### Computed maximum gap near the Fermi level and maximum atomic spin moment of sodium vacancies in crystals that contain chlorine

Using VASP and PBEsol, we determined the maximum gap near the Fermi level and maximum atomic spin moment of 10 sodium vacancies in crystals that contain chlorine. The table summarizes these results.

| crystal | crystal structure | defect | max. gap near the Fermi level (eV) | max. spin moment of an atom (μB) |
|---|---|---|---|---|
| NaClO4 | Cmcm | Na vacancy, cell of 35 atoms | 5.613 | 0.07 |
| NaCl | rock salt | Na vacancy, cell of 53 atoms | 5.041 | 0.07 |
| Cs2NaCl3 | P-3m1 | Na vacancy, cell of 23 atoms | 4.732 | 0.10 |
| Na6BrCl5 | C2/m | Na vacancy (next to 1 Br and 5 Cl), cell of 35 atoms | 4.727 | 0.20 |
| Na3BrCl2 | I4/mmm | Na vacancy (next to 4 Br and 2 Cl), cell of 29 atoms | 4.578 | 0.14 |
| Na3ClO | Pm-3m | Na vacancy, cell of 34 atoms | 2.174 | 0.27 |
| Na6BrClO2 | Fm-3m | Na vacancy, cell of 39 atoms | 2.085 | 0.26 |
| NaMnCl3 | R-3 | Na vacancy, cell of 29 atoms | 1.684 | 4.42 |
| Na6MnCl8 | Fm-3m | Na vacancy, cell of 29 atoms | 1.460 | 4.04 |
| Na2Ti3Cl8 | R3m | Na vacancy (site 1 of 2), cell of 25 atoms | 0.301 | 0.14 |

Across the table, the maximum gap near the Fermi level mostly decreased where the maximum atomic spin moment increased. One deviation concerned the Na vacancy in Na3ClO and the Na vacancy in Na2Ti3Cl8. Although the Na vacancy in Na3ClO had the larger maximum atomic spin moment, with 0.27 μB against 0.14 μB, its maximum gap near the Fermi level (2.174 eV) was larger than that of the Na vacancy in Na2Ti3Cl8 (0.301 eV). Among these crystals, the maximum gap near the Fermi level was largest for the Na vacancy in NaClO4, with 5.613 eV, and smallest for the Na vacancy in Na2Ti3Cl8, with 0.301 eV.